Table contents: formation energy, density and lattice parameter c of 7 crystals of space group C222 that contain lead, from MACE-MPA-0 calculations performed with MACE.

| crystal | formation energy (eV/atom) | density (g/cm³) | c (Å) |
|---|---|---|---|
| Si2Ge3Pb | 0.169 | 5.4 | 5.8826 |
| Sn9Pb3O16 | −1.362 | 6.3 | 6.5466 |
| GePb2O6 | −0.978 | 4.6 | 6.9372 |
| ZrPb2O6 | −1.527 | 4.1 | 6.9513 |
| MgAuPb8 | 0.020 | 10.1 | 6.9660 |
| CdAuPb8 | 0.029 | 10.5 | 6.9827 |
| AuHgPb8 | 0.028 | 11.0 | 7.0081 |

In most cases the lattice parameter c is larger where the density is higher. Compared with ZrPb2O6, Si2Ge3Pb has a higher density (5.4 g/cm³ against 4.1 g/cm³), while its lattice parameter c is smaller (5.8826 Å against 6.9513 Å).